This section collects the mean nearest-neighbour distance and effective hole mass of 13 crystals of space group P1. Every value was obtained from PBEsol calculations carried out in VASP.

| crystal | mean nearest-neighbour distance (Å) | hole mass (mₑ) |
|---|---|---|
| ZrNb2Si3O12 | 1.6925 | 2.9 |
| HfSiCO6 | 1.5229 | 2.6 |
| BeAg2SiS4 | 2.1878 | 1.4 |
| Li2SnS2O | 2.1087 | 1.2 |
| Li6Sb2Se5S | 2.5388 | 1.1 |
| Al3GaTeSeS2 | 2.3659 | 0.9 |
| AlGa3TeSeS2 | 2.3706 | 0.7 |
| Cu4SiGeS6 | 2.1997 | 0.4 |
| Sn4Se7S | 2.5177 | 0.3 |
| Al5InAs2P4 | 2.3954 | 0.3 |
| MgZnCd2Te3S | 2.5234 | 0.2 |
| Al3Ga2InAs3P3 | 2.4062 | 0.2 |
| Ga6Sb2AsP3 | 2.4070 | 0.1 |

Sorting the crystals by effective hole mass reveals a general tendency for the mean nearest-neighbour distance to be smaller where the effective hole mass is larger. Comparing Li6Sb2Se5S with Al5InAs2P4 shows a departure from the tendency: Li6Sb2Se5S has the larger effective hole mass (1.1 mₑ versus 0.3 mₑ) but the larger mean nearest-neighbour distance (2.5388 Å versus 2.3954 Å). Of the crystals listed, Li6Sb2Se5S has the largest mean nearest-neighbour distance (2.5388 Å), while the smallest mean nearest-neighbour distance belongs to HfSiCO6 (1.5229 Å).